All values of electron affinity, minimum direct gap and ionisation energy in this table come from HSE06@PBE calculations performed with GPAW 26.7.0 on 9 films with (11-20) faces. Before these calculations, the structures had been relaxed with PBE.

| crystal | crystal structure | film | electron affinity (eV) | minimum direct gap (eV) | ionisation energy (eV) |
|---|---|---|---|---|---|
| GaBP2(11-20) | P3m1 | 3.5 Å | 4.042 | 2.0 | 6.017 |
| AlGaSbAs(11-20) | R3m | 8.4 Å | 3.763 | 1.6 | 5.185 |
| Cd3TeSe2(11-20) | P3m1 | 4.5 Å | 3.551 | 2.6 | 6.159 |
| Mg2ZnTe2S(11-20) | P3m1 | 8.7 Å | 3.513 | 2.7 | 6.226 |
| Zn2CdTe3(11-20) | P3m1 | 4.5 Å | 3.029 | 2.9 | 5.924 |
| ZnBeSe2(11-20) | P3m1 | 7.7 Å | 2.952 | 3.6 | 6.562 |
| HfSiC2(11-20) | R3m | 6.6 Å | 2.611 | 1.6 | 4.185 |
| CsKBr2(11-20) | R-3m | 5.0 Å | 1.381 | 5.2 | 6.548 |
| CaHCl(11-20) | P6_3/mmc | 5.8 Å | 1.095 | 4.2 | 5.290 |

Across the table, the electron affinity ranges from 1.095 eV for CaHCl(11-20) to 4.042 eV for GaBP2(11-20). Crystals with a larger minimum direct gap tend to have a smaller electron affinity. This does not hold for Mg2ZnTe2S(11-20) compared with HfSiC2(11-20). With a larger minimum direct gap, 2.7 eV versus 1.6 eV, Mg2ZnTe2S(11-20) nonetheless has a larger electron affinity, 3.513 eV versus 2.611 eV.